Calculations with r2SCAN in VASP provided the mean nearest-neighbour distance and minimum direct gap of 9 crystals of three elements, which are presented in the following table. The mean atomic mass is determined by the formula of each crystal and is therefore independent of the calculations.

```
crystal  structure  mean atomic mass (u)  mean nearest-neighbour distance (Å)  minimum direct gap (eV)
ZrSi3O8         P3                 25.29                               1.6401                     5.68
WSnO5         I4mm                 54.65                               1.8595                     2.83
RbO3F          R3m                 30.49                               1.8775                     2.71
MgGeO2        Pnma                 32.23                               1.9043                     1.43
B3SbP2        Imm2                 36.02                               1.9996                     0.98
Li6Br3N       I4/m                 29.54                               2.1425                     2.91
Ga4Sb3P      P-4m2                 84.39                               2.5646                     0.41
In2CdS4     spinel                 67.18                               2.5704                     1.87
Cd2SeS        Pmmn                 83.96                               2.7449                     0.37
```

The data suggest an inverse tendency: where the minimum direct gap is larger, the mean atomic mass is usually lower. WSnO5 and MgGeO2 go against this tendency. WSnO5 has the larger minimum direct gap of the two (2.83 eV against 1.43 eV). Yet its mean atomic mass is higher: 54.65 u against 32.23 u. The minimum direct gap ranges from 0.37 eV for Cd2SeS to 5.68 eV for ZrSi3O8.